### Crystals of space group C2/m: bulk modulus and minimum optical phonon frequency

The table below lists the bulk modulus and minimum optical phonon frequency of 13 crystals of space group C2/m, all calculated with PET-MAD-S 1.6 in UPET.

```
crystal     bulk modulus (GPa)  min. optical phonon at Γ (cm⁻¹)
NbMo2Si6                 173.1                              167
HfNbAl6                  116.0                              147
NbW2Si6                  181.9                              131
Sc3Al2N5                 212.5                              123
YScInN3                  173.9                              106
NbVGa6                   115.6                               93
AlCdIr4B4                190.8                               88
ZrTiNb2N4                243.3                               59
Ba4P2ClF                  28.6                              −64
Sn8Se5S3                  51.5                              −81
Ba4ScNbSe8                46.9                              −94
YSc2GaN4                 185.8                              −96
Ti2WMoC4                 261.4                             −152
```

The minimum optical phonon frequency spans a range from −152 cm⁻¹ for Ti2WMoC4 up to 167 cm⁻¹ for NbMo2Si6. The minimum optical phonon frequency and the bulk modulus do not appear to be related in any clear way for these crystals. Among the 3 crystals that contain aluminium, the mean minimum optical phonon frequency is 119 cm⁻¹. The remaining crystals have a mean of 7 cm⁻¹.

Negative values among the phonon frequencies above are the customary way of writing imaginary frequencies. When one appears, we conclude that the structure is not stable in this form.